Table of crystals that contain magnesium with their computed minimum direct gaps

What you see in the table are the minimum direct gaps of 10 crystals that contain magnesium, calculated with HSE06@PBE using GPAW 26.7.0. We took the structures as relaxed with r2SCAN and did not relax them again. The column with the mean atomic mass needs no calculation at all. You can read it off the formula.

```
crystal             minimum direct gap (eV)  mean atomic mass (u)
Mg3As2 (Pn-3m)                          1.5                 44.55
MgCdSe2 (R-3m)                          1.6                 73.66
Mg2ZnCdTe4 (Cm)                         2.2                 92.10
Mg2Zn2Te3Se (Fmm2)                      2.3                 80.14
Mg4TeSe3 (P-43m)                        2.9                 57.72
MgS (P6_3mc)                            4.5                 28.18
LaLuMgO4 (I4mm)                         4.8                 57.45
Mg2HfGeO6 (Cc)                          5.0                 39.57
MgZnSiO4 (C2/m)                         5.3                 25.97
MgSiO3 (R-3)                            8.2                 20.08
```

As a rough pattern, crystals with a larger minimum direct gap tend to have a lower mean atomic mass, though not every pair follows it. Mg2Zn2Te3Se and Mg3As2 go against the trend. Mg2Zn2Te3Se has the larger minimum direct gap of the two (2.3 eV versus 1.5 eV), but its mean atomic mass of 80.14 u is higher than the 44.55 u we get for Mg3As2. The minimum direct gap spans from 1.5 eV for Mg3As2 up to 8.2 eV for MgSiO3. Group the crystals into those that contain oxygen, 4 of them, and the others. The mean minimum direct gap is 5.8 eV for the first group and 2.5 eV for the second.